## Maximum atomic spin moments for a set of crystals of space group P3m1 that contain selenium

For 11 crystals of space group P3m1 that contain selenium, we calculated the maximum atomic spin moments using LDA as implemented in Quantum ESPRESSO 7.5, and the results are collected here. Before the calculations, the structures were relaxed using PBE+D3(BJ). The mean atomic mass is set by the formula, not by the calculations.

| crystal | mean atomic mass (u) | max. spin moment of an atom (μB) |
|---|---|---|
| Re2TeSe3 | 122.82 | 0.00 |
| Re4Te3Se5 | 126.87 | 0.00 |
| VWSeS3 | 68.32 | 0.00 |
| ReWSeS3 | 90.87 | 0.00 |
| TiVSeS3 | 45.66 | 0.00 |
| TiPt2Te5Se | 128.33 | 0.02 |
| V2TeSe3 | 77.73 | 0.22 |
| V2Te3Se | 93.94 | 0.49 |
| V3WTeSe7 | 84.76 | 0.56 |
| VPtSe3S | 85.83 | 1.04 |
| VSn2Te3SeS2 | 90.47 | 1.19 |

ReWSeS3 and VSn2Te3SeS2 have nearly the same mean atomic mass (90.87 u and 90.47 u) but clearly different maximum atomic spin moments (0.00 μB and 1.19 μB). The maximum atomic spin moment does not follow the mean atomic mass in any obvious way here.